Calculated with PBE+D3(BJ) in VASP 6.6.1, the energy above the bulk and band gap of 7 sheets that contain iodine are collected in the table below.

| crystal | form | energy above the bulk (J/m²) | band gap (eV) |
|---|---|---|---|
| MgHgI4 | 2 layers | 0.2 | 1.765 |
| Fe2AsI | 2 layers | 0.7 | 0.000 |
| LaYGeI2 | 3 layers | 0.3 | 0.000 |
| MgI2 | 2 layers | 0.2 | 3.580 |
| As4P3I3 | 4 layers | 0.4 | 0.000 |
| MoPI | 3 layers | 1.3 | 0.000 |
| IrAsI | 3 layers | 0.8 | 0.000 |

Where the energy above the bulk is higher, the band gap tends to be smaller.